# A comparison of density, mean nearest-neighbour distance and formation energy across crystals that contain silicon

This section turns to 15 crystals that contain silicon, whose density, mean nearest-neighbour distance and formation energy were computed with SevenNet-0 as implemented in SevenNet and are listed in the table that follows.

```
crystal,density (g/cm³),mean nearest-neighbour distance (Å),formation energy (eV/atom)
TiSiO4 (C222_1),1.99,1.6912,-2.943
SiGe11 (Cm),4.90,2.4666,-0.005
Zr2SiGeO8 (Pmmm),5.05,1.9358,-2.541
TiSiGe (F222),5.42,2.6134,-0.500
HfTiSiGeO8 (I-4m2),5.73,1.7630,-2.682
V6SiGe (Pm-3),6.33,2.3844,-0.400
Zr2HfSiO8 (P-4m2),6.57,2.0055,-2.939
ZnSiBi2 (I-42d),6.74,2.7320,0.311
CoNiSiGe (Pmm2),7.40,2.3724,-0.328
Zr2VRu3Si3 (Amm2),7.47,2.5330,-0.809
Zn2CdCo6Si3 (Cmmm),7.83,2.4083,-0.295
CdCo2Si (P4/mmm),8.26,2.4488,-0.226
TiPdRu2Si2 (P-6m2),8.27,2.4978,-0.502
TiTaSiC (R3m),8.32,2.2763,-0.767
CoPt3Si3Ge (Pm),11.23,2.3939,-0.620
```

The formation energy and the mean nearest-neighbour distance broadly move together in this set, so that crystals with a higher formation energy mostly show a larger mean nearest-neighbour distance as well. CoNiSiGe runs against this tendency: its formation energy of -0.328 eV/atom is higher than that of Zr2VRu3Si3 (-0.809 eV/atom), yet its mean nearest-neighbour distance, 2.3724 Å, is smaller than the 2.5330 Å found for Zr2VRu3Si3.

Whether all of these crystals can be prepared is not something these calculations reveal, and several of them exist so far only on paper.